For 14 crystals that contain ruthenium, the density of states near the Fermi level and net spin moment per atom listed here were calculated with PBE, using FLEUR. Prior to the calculations, PBEsol was used to relax the crystal structures.

```
crystal                    DOS within 0.2 eV of the Fermi level (states/eV per atom)  net moment per atom (μB)
Co2Ru (CdI2 type)                                                                1.4                      0.91
ZrRu2N3 (I4/mmm)                                                                 0.5                      0.21
Ru2ReSi (Heusler)                                                                1.3                      0.31
Sr2HfRuO6 (I4/m)                                                                 0.3                      0.20
Ru2Ge3 (I4/mmm)                                                                  0.7                      0.17
Co3Ni3Ru2 (P4mm)                                                                 1.5                      0.69
Co2RhRu (Cmmm)                                                                   1.3                      0.50
Co2Rh2Ru (I4/mmm)                                                                1.1                      0.72
Co2Ir2Ru (I4/mmm)                                                                1.1                      0.64
RuBiO3 (cubic perovskite)                                                        0.7                      0.18
CeRu2Si2 (I4/mmm)                                                                1.1                      0.09
ZrRuPb2O6 (I4/m)                                                                 0.3                      0.20
AgRu (Cmmm)                                                                      1.3                      0.29
Co2Ni2Pt3Ru (P4mm)                                                               1.2                      0.49
```

Where the net spin moment per atom is larger, the density of states near the Fermi level is usually higher too. One exception is ZrRu2N3: its net spin moment per atom is larger than that of CeRu2Si2 (0.21 μB against 0.09 μB), yet its density of states near the Fermi level, 0.5 states/eV per atom, is lower than that of CeRu2Si2, 1.1 states/eV per atom. Splitting the table, the 6 crystals that contain cobalt average 0.66 μB in net spin moment per atom, and the rest 0.21 μB.